Crystals that contain carbon, calculated volume per atom, Debye temperature and formation energy

In the table below, 20 crystals that contain carbon are listed together with their volume per atom, Debye temperature and formation energy, which were calculated with PET-MAD-S 1.6 using UPET 0.3.1.

\begin{tabular}{lrrr}
\hline
crystal & volume per atom (Å³) & elastic Debye temperature (K) & formation energy (eV/atom) \\
\hline
Nb6CN2 (P312) & 13.7 & 445 & -0.91 \\
HfTi2CN2 (Imm2) & 10.6 & 663 & -1.70 \\
ZrHf2C2N (I4mm) & 12.4 & 554 & -1.43 \\
Hf2MoCN2 (P3m1) & 11.4 & 462 & -1.27 \\
TaSiC2 (R-3m) & 9.8 & 570 & 0.15 \\
Si3SnC4 (P-43m) & 11.7 & 856 & 0.03 \\
Si4SnC5 (R3m) & 11.5 & 864 & -0.01 \\
ZrMoCN (R3m) & 11.3 & 582 & -0.85 \\
Hf2NbC2N (I4mm) & 11.8 & 548 & -1.28 \\
TiSiC2 (P-4m2) & 11.7 & 705 & -0.21 \\
HfMoC2 (P4/mmm) & 11.2 & 515 & -0.49 \\
Ti4InSnC2 (P-6m2) & 15.0 & 506 & -0.83 \\
ZrVCN (P4/mmm) & 11.0 & 723 & -1.00 \\
Zr3TaC4 (Pm-3m) & 12.5 & 615 & -0.97 \\
Ta2SiC (Pmm2) & 14.2 & 367 & -0.27 \\
ZrHf5C2N4 (C2/m) & 12.0 & 510 & -1.71 \\
MgBe7C4 (P-43m) & 7.5 & 1240 & -0.10 \\
Si5SnC6 (P3m1) & 11.3 & 893 & -0.06 \\
TaNb2C3 (P-6m2) & 13.1 & 512 & -0.59 \\
SiCN2 (Pmn2\_1) & 8.9 & 1113 & -0.10 \\
\hline
\end{tabular}

For most entries, a larger volume per atom is accompanied by a lower Debye temperature. An exception is found in Si4SnC5 and TaSiC2: Si4SnC5 has the larger volume per atom of the two (11.5 Å³ against 9.8 Å³), yet its Debye temperature is higher than that of TaSiC2 (864 K against 570 K). Hf2MoCN2 and Si5SnC6 have nearly the same volume per atom (11.4 Å³ and 11.3 Å³), but clearly different values of the Debye temperature (462 K and 893 K). The lowest Debye temperature is obtained for Ta2SiC, with 367 K, and the highest for MgBe7C4, with 1240 K.